### Sheets that contain molybdenum compared by minimum direct gap and electron affinity

Calculated values of minimum direct gap and electron affinity are tabulated for 11 sheets that contain molybdenum. The method is rev-vdW-DF2 and the program CP2K.

```
crystal            form  minimum direct gap (eV)  electron affinity (eV)
MoO3       single layer                      2.5                    7.00
Hg2MoO4        2 layers                      2.1                    5.14
MoS2           4 layers                      1.7                    4.38
WMoS4          2 layers                      1.7                    4.18
W2MoSe2S4  single layer                      1.7                    4.00
MoTe2          2 layers                      1.0                    3.97
MoSe2          2 layers                      1.4                    3.95
WMoTe4         3 layers                      1.0                    3.93
WMoSe4     single layer                      1.5                    3.87
MoTeSe     single layer                      1.2                    3.83
WMoSe3S        2 layers                      1.5                    3.76
```

There is a general tendency for the minimum direct gap to increase with the electron affinity. The tendency does not hold for MoTe2 and WMoSe3S. Although MoTe2 has the larger electron affinity of the two (3.97 eV, 3.76 eV), its minimum direct gap of 1.0 eV is smaller than the 1.5 eV of WMoSe3S.

W2MoSe2S4 (4.00 eV) and MoTe2 (3.97 eV) are close in electron affinity. Their minimum direct gaps, 1.7 eV and 1.0 eV, are not. The mean minimum direct gap is 1.1 eV over the 3 crystals that contain tellurium and 1.8 eV over the remainder.